Calculations with LDA, carried out in CP2K 2026.2, provide the formation energy, density and mean nearest-neighbour distance of the 17 crystals of space group R-3m listed in the table below.

<table>
<tr><th>crystal</th><th>formation energy (eV/atom)</th><th>density (g/cm³)</th><th>mean nearest-neighbour distance (Å)</th></tr>
<tr><td>Sc4AlN5</td><td>-2.2190</td><td>4.5</td><td>2.1679</td></tr>
<tr><td>MgZnO2</td><td>-2.1959</td><td>5.4</td><td>2.1009</td></tr>
<tr><td>Sc6GaN7</td><td>-2.1081</td><td>4.9</td><td>2.1952</td></tr>
<tr><td>Sc4GaN5</td><td>-1.9860</td><td>5.0</td><td>2.1869</td></tr>
<tr><td>Sc4InN5</td><td>-1.9107</td><td>5.4</td><td>2.2244</td></tr>
<tr><td>YScAl2N4</td><td>-1.7987</td><td>4.9</td><td>2.1358</td></tr>
<tr><td>Zr5As3C2</td><td>-1.0335</td><td>7.2</td><td>2.4852</td></tr>
<tr><td>Sc4Te3</td><td>-0.9996</td><td>5.5</td><td>2.8482</td></tr>
<tr><td>GaAlN2</td><td>-0.9848</td><td>6.0</td><td>2.0393</td></tr>
<tr><td>Y2Ga5N7</td><td>-0.7601</td><td>7.0</td><td>2.1741</td></tr>
<tr><td>Bi2Se3</td><td>-0.3238</td><td>8.0</td><td>2.8868</td></tr>
<tr><td>Ni3Pb2Se2</td><td>-0.2031</td><td>10.2</td><td>2.4175</td></tr>
<tr><td>PbSb2Te4</td><td>-0.1880</td><td>7.2</td><td>3.0649</td></tr>
<tr><td>V3Sb2</td><td>-0.1553</td><td>7.7</td><td>2.6078</td></tr>
<tr><td>CdHg4Te4Se</td><td>-0.1268</td><td>9.7</td><td>2.9344</td></tr>
<tr><td>AlIn4Sb4As</td><td>-0.0216</td><td>6.9</td><td>2.8813</td></tr>
<tr><td>In4C3</td><td>1.0547</td><td>7.2</td><td>2.2090</td></tr>
</table>

A tendency can be observed for the density to be higher in crystals whose formation energy is higher, though not without exceptions. AlIn4Sb4As departs from this tendency: its formation energy is higher than that of Bi2Se3 (-0.0216 eV/atom against -0.3238 eV/atom), yet its density is lower (6.9 g/cm³ against 8.0 g/cm³). Another case of this kind concerns In4C3 and Ni3Pb2Se2. Of the two, In4C3 has the higher formation energy, 1.0547 eV/atom as opposed to -0.2031 eV/atom, whereas its density is lower: 7.2 g/cm³ against 10.2 g/cm³ for Ni3Pb2Se2. Calculations of this kind do not establish whether all of these crystals can be synthesised, and some of them exist only on paper.